For 13 crystals that contain copper, the table gives the Young's modulus and Poisson's ratio. These are calculated values, obtained with MACE-MPA-0 in MACE 0.3.16.

| crystal | Young's modulus (GPa) | Poisson's ratio |
|---|---|---|
| CoCuSn8 (C222) | 47.32 | 0.3593 |
| Cu2AgSn (Pmm2) | 68.49 | 0.3695 |
| CoCuSbAs (P3m1) | 92.39 | 0.3493 |
| In2NiCu (P2/m) | 101.02 | 0.2974 |
| AlNiCu2Ag (Pm) | 111.28 | 0.3412 |
| TaCo2Cu (P3m1) | 116.23 | 0.3638 |
| Ni3Cu3Sn2 (Pmm2) | 126.15 | 0.3400 |
| CoCu2Ag (Cmmm) | 129.49 | 0.3357 |
| Al2NiCuRu (I4mm) | 152.86 | 0.3298 |
| Ti2AlCuO6 (R3) | 198.71 | 0.3252 |
| NiCu3Ir2 (P-3m1) | 216.91 | 0.3216 |
| Co2Cu (CdI2 type) | 224.89 | 0.2875 |
| CuIr (P3m1) | 251.00 | 0.3190 |

- At 251.00 GPa, CuIr tops the table in Young's modulus, while CoCuSn8 sits at the bottom with 47.32 GPa.
- The Young's modulus mostly runs against the Poisson's ratio. Crystals whose Poisson's ratio is higher generally show a lower Young's modulus.
- Compare CoCu2Ag with In2NiCu. The Poisson's ratio is 0.3357 for CoCu2Ag and 0.2974 for In2NiCu, so CoCu2Ag has the higher Poisson's ratio. Even so, its Young's modulus is higher: 129.49 GPa against 101.02 GPa.